**Calculated values of formation energy, Debye temperature and longitudinal speed of sound across crystals that contain molybdenum**

The table below lists the calculated formation energy, Debye temperature and longitudinal speed of sound of 8 crystals that contain molybdenum. All values were obtained with PBEsol in the unnamed plane-wave code.

\begin{tabular}{lrrrr}
\hline
crystal & structure & formation energy (eV/atom) & elastic Debye temperature (K) & longitudinal speed of sound (km/s) \\
\hline
Ti3MoN4 & Pmmm & -1.5327 & 780 & 9.04 \\
Ti3Mo3C2N4 & P-3m1 & -0.7097 & 732 & 8.59 \\
Zr2MoC2N & P3m1 & -0.8510 & 690 & 8.10 \\
Ta3Mo3C4N2 & P2 & -0.5706 & 658 & 7.43 \\
Al2W3Mo3 & R32 & -0.1625 & 451 & 5.97 \\
RhIrMo6 & P-4m2 & -0.0593 & 414 & 6.08 \\
TiNiWMo & F-43m & -0.0590 & 358 & 5.44 \\
Ti3Mo5 & Im-3m & -0.0930 & 247 & 5.39 \\
\hline
\end{tabular}

The formation energy ranges from -1.5327 eV/atom for Ti3MoN4 up to -0.0590 eV/atom for TiNiWMo. The formation energy and the Debye temperature largely run against each other, so a higher formation energy mostly comes with a lower Debye temperature.

An exception is Ti3Mo3C2N4: its formation energy is higher than that of Zr2MoC2N (-0.7097 eV/atom against -0.8510 eV/atom), yet its Debye temperature is higher (732 K against 690 K). Averaged over the 4 crystals that contain nitrogen, the formation energy is -0.9160 eV/atom, compared with -0.0935 eV/atom for the remaining ones.